### Calculated mean nearest-neighbour distance and surface energy for films that contain germanium

For 13 films that contain germanium, mean nearest-neighbour distance and surface energy were calculated with PET-OMat-S using UPET 0.3.1. The results are listed below.

```
crystal         crystal structure    film  mean nearest-neighbour distance (Å)  surface energy (J/m²)
MgGeN2(100)                Pna2_1   8.3 Å                                1.864                   1.58
SiGeC(11-20)                 P3m1   9.9 Å                                1.980                   0.83
Si3Ge4C(11-20)                R3m   7.5 Å                                2.222                   0.62
CdGeP2(11-20)                 R3m   6.0 Å                                2.357                   0.41
LaCo2Ge2(100)              I4/mmm   4.0 Å                                2.412                   1.25
NiPdGe2(100)               Pmn2_1   3.6 Å                                2.450                   0.92
MoSiGe(010)                P2_1/m   3.4 Å                                2.471                   1.72
TiNiGe2(100)               Pmn2_1   7.8 Å                                2.472                   1.09
Re2SiGe(100)                 P2_1   9.7 Å                                2.476                   1.75
WSiGe(001)                   Cmcm   9.2 Å                                2.575                   1.67
LiGe(001)                I4_1/amd  22.9 Å                                2.709                   0.40
ZrGe(100)               NiAs type   9.4 Å                                2.716                   1.40
TiGe2(010)                   Immm   8.8 Å                                2.718                   1.35
```

TiGe2(010) has the largest mean nearest-neighbour distance, 2.718 Å, and MgGeN2(100) the smallest, 1.864 Å. Mean nearest-neighbour distance does not follow surface energy in any clear way across this table.